A look at aluminium-doped crystals through their density of states near the Fermi level, change in volume per atom, distance to the site's neighbours and substitution energy

What follows is a table of 6 aluminium-doped crystals. For each, the density of states near the Fermi level, change in volume per atom, distance to the site's neighbours and substitution energy come from calculations with PBE, carried out in VASP.

```
crystal,crystal structure,defect,DOS within 0.4 eV of the Fermi level (states/eV per atom),change in volume (%),mean distance to neighbours (Å),substitution energy (eV)
Ca2Mg3Si,R-3m,"Al-doped, cell of 24 atoms",0.63,1.378,3.033,0.041
InPt5P,P4/mmm,"Al-doped, cell of 28 atoms",0.25,-1.295,2.813,-1.164
Mo3Si,Pm-3n,"Al-doped, cell of 32 atoms",0.50,0.462,2.766,0.218
WMoSi3Ge,P4mm,"Al-doped, cell of 24 atoms",0.19,-0.117,2.680,-0.589
CoNi2RuSi8,P2/m,"Al-doped, cell of 24 atoms",0.32,3.815,2.536,2.448
Zr3Cu4Si2,P-62m,"Al-doped, cell of 27 atoms",0.43,0.882,2.489,1.096
```

The distance to the site's neighbours and the substitution energy are broadly linked in an inverse way, in that crystals with a larger distance to the site's neighbours mostly show a lower substitution energy. One exception is Al-doped Ca2Mg3Si. Its distance to the site's neighbours of 3.033 Å is larger than the 2.813 Å of Al-doped InPt5P, but its substitution energy, at 0.041 eV, is higher than that of Al-doped InPt5P, at -1.164 eV. The distance to the site's neighbours ranges from 2.489 Å for Al-doped Zr3Cu4Si2 up to 3.033 Å for Al-doped Ca2Mg3Si.